Crystals of the WC type: calculated lattice parameter c and mean nearest-neighbour distance

Listed below are the calculated lattice parameter c and mean nearest-neighbour distance of 15 crystals of the WC type. The calculations were done with PET-MAD-S 1.6 in UPET 0.3.1.

| crystal | c (Å) | mean nearest-neighbour distance (Å) |
|---|---|---|
| AlN | 2.56 | 2.06 |
| GaN | 2.66 | 2.15 |
| HfC | 2.90 | 2.36 |
| YN | 3.04 | 2.46 |
| TiSe | 3.40 | 2.60 |
| InP | 3.41 | 2.79 |
| TiCo | 3.91 | 2.53 |
| MnCo | 3.92 | 2.42 |
| LiPt | 4.20 | 2.63 |
| CuPt | 4.30 | 2.66 |
| IrRu | 4.35 | 2.68 |
| TiV | 4.57 | 2.80 |
| TiTa | 4.83 | 2.93 |
| TiNb | 4.84 | 2.94 |
| ZrTi | 4.91 | 3.04 |

Looking down the table, one sees that the mean nearest-neighbour distance mostly follows the lattice parameter c: crystals with a larger lattice parameter c usually have a larger mean nearest-neighbour distance. The trend does not hold for MnCo and TiSe. Although MnCo has the larger lattice parameter c of the two (3.92 Å against 3.40 Å), its mean nearest-neighbour distance is smaller than that of TiSe (2.42 Å against 2.60 Å).